Calculated density, band gap and effective electron mass of crystals that contain zirconium

Calculations with PBE in VASP gave the density, band gap and effective electron mass shown here for 10 crystals that contain zirconium.

| crystal | density (g/cm³) | band gap (eV) | electron mass (mₑ) |
|---|---|---|---|
| ZrSn3S8 (R-3m) | 3.98 | 0.66 | 0.5 |
| ZrSi5N8 (R-3m) | 4.33 | 1.59 | 0.5 |
| ZrSiGe3SnN8 (Pm) | 4.89 | 1.39 | 0.3 |
| Zr3N2O3 (Cmcm) | 5.00 | 2.79 | 0.9 |
| BaZr2GeO6 (Pmm2) | 5.44 | 3.22 | 1.0 |
| Ba2SrZrTi2O9 (Cmmm) | 5.69 | 2.08 | 0.7 |
| Zr2N2O (P1) | 5.78 | 1.95 | 1.0 |
| ZrSiSn2O8 (C2/m) | 5.86 | 2.15 | 0.3 |
| Zr2HfSiO8 (I-4) | 6.57 | 4.09 | 3.0 |
| ZrHf2GeO8 (Amm2) | 8.00 | 2.50 | 0.7 |

- A larger band gap mostly goes with a larger effective electron mass in this set.
- An exception is ZrHf2GeO8: its band gap is larger than that of Zr2N2O (2.50 eV against 1.95 eV), but its effective electron mass is smaller (0.7 mₑ against 1.0 mₑ).
- Splitting the table into the 3 crystals that contain tin and the rest gives a mean effective electron mass of 0.4 mₑ for the first group and 1.1 mₑ for the second.